Work function and density of states near the Fermi level of films with (11-20) faces

I calculated the work function and density of states near the Fermi level of 9 films with (11-20) faces with LDA, using VASP, and collected the results in the table below. All structures come from an earlier relaxation with PBE, and I used them as they were.

| crystal | crystal structure | film | work function (eV) | DOS within 0.2 eV of the Fermi level (states/eV per atom) |
|---|---|---|---|---|
| Pd2TeSe(11-20) | P-6m2 | 4.1 Å | 4.75 | 1.199 |
| ZrTiN2(11-20) | P-6m2 | 9.2 Å | 3.81 | 0.533 |
| TaN(11-20) | – | 7 Å, Ta at the surface | 4.67 | 0.546 |
| HfMoN2(11-20) | P-6m2 | 7.3 Å | 3.37 | 0.438 |
| SiGe2Pb(11-20) | R3m | 10.6 Å | 4.76 | 0.345 |
| NbP(11-20) | WC type | 8.3 Å | 4.34 | 0.559 |
| TiAl(11-20) | WC type | 10.1 Å | 3.66 | 0.902 |
| MoP(11-20) | WC type | 6.5 Å | 4.84 | 0.792 |
| CoPtSi4(11-20) | R-3m | 7.8 Å | 5.25 | 0.423 |

Knowing the density of states near the Fermi level of a crystal in this table tells little about its work function. The density of states near the Fermi level is highest for Pd2TeSe(11-20), at 1.199 states/eV per atom, and lowest for SiGe2Pb(11-20), at 0.345 states/eV per atom.